Crystals that contain oxygen: mean nearest-neighbour distance, density and band gap

Listed are 16 crystals that contain oxygen and their mean nearest-neighbour distance, density and band gap. The calculations used PBE+D3 and were carried out in CP2K. No calculation lies behind the mean atomic mass. It follows directly from the formula.

```
crystal     structure  mean nearest-neighbour distance (Å)  density (g/cm³)  band gap (eV)  mean atomic mass (u)
LiHO           P4/nmm                                1.305             1.57            4.2                  7.98
MgZn5O6            Cm                                1.993             5.04            1.1                 37.27
TeO2           Pmc2_1                                1.945             5.55            2.7                 53.20
Bi2SO2         I4/mmm                                2.517             8.80            0.7                 96.40
Ba2In2HgO6       R-3m                                2.165             6.03            0.3                 72.81
SrAu2O4        I4_1/a                                2.115             8.92            1.5                 77.94
SiGeO4           Cmmm                                1.821             5.15            2.5                 27.45
InBiO3           Pnma                                2.216             8.64            2.3                 74.36
BaSrAs4O12       P2/m                                1.964             4.82            2.9                 39.81
Bi2SeO2        I4/mmm                                2.543             9.20            0.4                105.79
Zn4SiSnO8       F-43m                                1.899             5.77            1.3                 38.31
AlGa2InO6          R3                                1.948             6.05            2.4                 37.72
Si3GeO8          P2/m                                1.798             4.70            3.4                 23.74
GaIn3O6            R3                                2.072             6.86            1.1                 51.02
SrCaO2          P-6m2                                2.479             4.26            3.1                 39.92
Bi2TeO2        I4/mmm                                2.590             9.20            0.0                115.51
```

Where the band gap is larger, the density is mostly lower. SrAu2O4 and Ba2In2HgO6 go against this. Although SrAu2O4 has the larger band gap of the two (1.5 eV and 0.3 eV), its density of 8.92 g/cm³ is higher than the 6.03 g/cm³ of Ba2In2HgO6. At one end of the band gap column stands LiHO with 4.2 eV. At the other end stands Bi2TeO2 with 0.0 eV.